### Computed distance to the site's neighbours, gap between filled and empty levels and change in volume per atom of vanadium-doped crystals

Calculations with HSE06 in the unnamed code supplied the distance to the site's neighbours, gap between filled and empty levels and change in volume per atom shown for the 11 vanadium-doped crystals in this table.

| crystal | crystal structure | defect | mean distance to neighbours (Å) | gap between filled and empty levels (eV) | change in volume (%) |
|---|---|---|---|---|---|
| Y2Si2O7 | C2/m | V-doped, cell of 33 atoms | 1.7709 | 3.0 | 1.76 |
| NbGaO4 | P2/c | V-doped, cell of 48 atoms | 1.9082 | 4.1 | -0.92 |
| LiTaO3 | R3c | V-doped, cell of 70 atoms | 1.9156 | 4.5 | -0.59 |
| CaTa4O11 | P6_322 | V-doped, cell of 32 atoms | 1.9168 | 3.7 | -1.07 |
| Ta2O5 | Cmmm | V-doped, cell of 28 atoms | 1.9179 | 3.3 | -1.38 |
| Nb2O5 | C2/c | V-doped, cell of 28 atoms | 1.9207 | 3.8 | -1.52 |
| LiNbO3 | R3c | V-doped, cell of 40 atoms | 1.9292 | 4.5 | -1.07 |
| Ta3N5 | Cmcm | V-doped, cell of 48 atoms | 2.0563 | 2.1 | -0.72 |
| In2O3 | R-3c | V-doped, cell of 40 atoms | 2.0724 | 1.5 | -1.33 |
| ZrO2 | P2_1/c | V-doped, cell of 24 atoms | 2.1232 | 3.4 | -1.46 |
| PbSe | rock salt | V-doped, cell of 32 atoms | 2.8351 | 0.6 | -1.70 |

There is a broad tendency for the change in volume per atom to move opposite to the distance to the site's neighbours, so that a larger distance to the site's neighbours mostly comes with a smaller change in volume per atom. Not every pair follows it, however. For V-doped Ta3N5 the distance to the site's neighbours is 2.0563 Å and for V-doped Ta2O5 it is 1.9179 Å, so V-doped Ta3N5 has the larger distance to the site's neighbours, but its change in volume per atom of -0.72 % is larger than the -1.38 % found for V-doped Ta2O5. At 2.8351 Å, the distance to the site's neighbours of V-doped PbSe is the largest listed, whereas that of V-doped Y2Si2O7, at 1.7709 Å, is the smallest.